Debye temperature and elastic constant C11 in crystals of three elements

I ran PBE calculations in VASP on 11 crystals of three elements to get their Debye temperature and elastic constant C11. The table gives the results. Mean atomic masses follow from the formulas and are given here only for comparison.

<table>
<tr><th>crystal</th><th>structure</th><th>mean atomic mass (u)</th><th>elastic Debye temperature (K)</th><th>C11 (GPa)</th></tr>
<tr><td>BaBe3O4</td><td>P-62c</td><td>29</td><td>625.80</td><td>264</td></tr>
<tr><td>TiVC2</td><td>P4/mmm</td><td>31</td><td>951.81</td><td>534</td></tr>
<tr><td>Al4As3P</td><td>P3m1</td><td>45</td><td>406.86</td><td>130</td></tr>
<tr><td>Cs2TiF6</td><td>P-3m1</td><td>48</td><td>174.14</td><td>38</td></tr>
<tr><td>Zn2CdO3</td><td>P3m1</td><td>49</td><td>314.35</td><td>156</td></tr>
<tr><td>Ga2CdS4</td><td>I-4</td><td>54</td><td>273.62</td><td>56</td></tr>
<tr><td>CsAlS2</td><td>Fd-3m</td><td>56</td><td>222.37</td><td>45</td></tr>
<tr><td>TiWSi2</td><td>P-6m2</td><td>72</td><td>431.24</td><td>221</td></tr>
<tr><td>Cd3SeS2</td><td>P3m1</td><td>80</td><td>203.70</td><td>77</td></tr>
<tr><td>La3InSi</td><td>Pm-3m</td><td>112</td><td>202.82</td><td>91</td></tr>
<tr><td>K2ReI6</td><td>Fm-3m</td><td>114</td><td>88.37</td><td>13</td></tr>
</table>

Where the elastic constant C11 is higher, the Debye temperature tends to be higher too, with some exceptions. Compare La3InSi with Ga2CdS4: the first has the higher elastic constant C11 (91 GPa against 56 GPa) and still the lower Debye temperature (202.82 K against 273.62 K).